The mean nearest-neighbour distance and density given here for 9 crystals of space group P4mm are calculated values, obtained with LDA in VASP. Unlike the other columns, the mean atomic mass is derived directly from the formula rather than calculated.

| crystal | mean nearest-neighbour distance (Å) | density (g/cm³) | mean atomic mass (u) |
|---|---|---|---|
| TiCrRu2N2 | 1.967 | 8.6 | 55.0 |
| ZrTiGe2O6 | 1.968 | 5.1 | 38.0 |
| ZrTiSn2O6 | 2.017 | 6.1 | 47.3 |
| ZrRu2MoN2 | 2.052 | 9.4 | 69.6 |
| ZrTiPb2O6 | 2.057 | 8.3 | 64.9 |
| Cu3Ag2Pt | 2.546 | 12.5 | 100.2 |
| NbCuPtRu | 2.625 | 13.2 | 113.2 |
| Ti2CuAu | 2.637 | 10.1 | 89.1 |
| Na2Ag2SeS | 2.717 | 5.4 | 62.1 |

- The highest density in the table is found for NbCuPtRu (13.2 g/cm³), the lowest for ZrTiGe2O6 (5.1 g/cm³).
- A general tendency is observed for the mean atomic mass and the density to rise together.
- An exception is formed by ZrTiPb2O6 and TiCrRu2N2: ZrTiPb2O6 has the higher mean atomic mass (64.9 u against 55.0 u), yet its density is lower (8.3 g/cm³ against 8.6 g/cm³).
- Although the atoms of ZrTiPb2O6 are heavier on average than those of TiCrRu2N2, ZrTiPb2O6 is the less dense of the two. This is because its atoms take up more room, with a volume per atom of 13.0 Å³ compared with 10.6 Å³.
- Crystals that contain copper, 3 in number, average 11.9 g/cm³ in density, while the remaining crystals average 7.2 g/cm³.
- In the series ZrTiGe2O6 5.1 g/cm³, ZrTiSn2O6 6.1 g/cm³, ZrTiPb2O6 8.3 g/cm³, one element is replaced by the next one down its group, and the density rises at each step.